For 7 point defects in crystals that contain gallium, I give the change in volume per atom, substitution energy and distance to the site's neighbours below. These are calculated values, obtained with PBE+D3(BJ) as implemented in VASP.

\begin{tabular}{lrrrrr}
\hline
crystal & crystal structure & defect & change in volume (\%) & substitution energy (eV) & mean distance to neighbours (Å) \\
\hline
Ga2SeS & P6\_3mc & P-doped, −1.5\% biaxial strain in the (0001) plane, cell of 32 atoms & -1.94 & 1.8 & 2.31 \\
GaSe & R3m & Hg-doped, cell of 28 atoms & 0.20 & 1.3 & 2.66 \\
Ga4Te3S & P3m1 & P-doped, cell of 32 atoms & -1.44 & 1.2 & 2.41 \\
GaInTeSe & P-6m2 & P-doped, cell of 32 atoms & -2.39 & 0.8 & 2.36 \\
Ga2In2Se3S & P3m1 & Cl-doped, cell of 32 atoms & 1.52 & 0.6 & 2.64 \\
GaIn3Se4 & P3m1 & Cl-doped, cell of 32 atoms & -0.09 & 0.2 & 2.74 \\
Ga4TeSe3 & P3m1 & Br-doped, cell of 32 atoms & -0.75 & 0.0 & 2.67 \\
\hline
\end{tabular}

The substitution energy and the distance to the site's neighbours tend to move in opposite directions in this table. Compare Hg-doped GaSe with P-doped GaInTeSe: Hg-doped GaSe has the higher substitution energy (1.3 eV versus 0.8 eV), but a distance to the site's neighbours (2.66 Å) that is larger than that of P-doped GaInTeSe (2.36 Å). For substitution energy, the range runs from 0.0 eV for Br-doped Ga4TeSe3 up to 1.8 eV for P-doped Ga2SeS.

I treat the defects as neutral, with energies for exchange of atoms with the pure elements.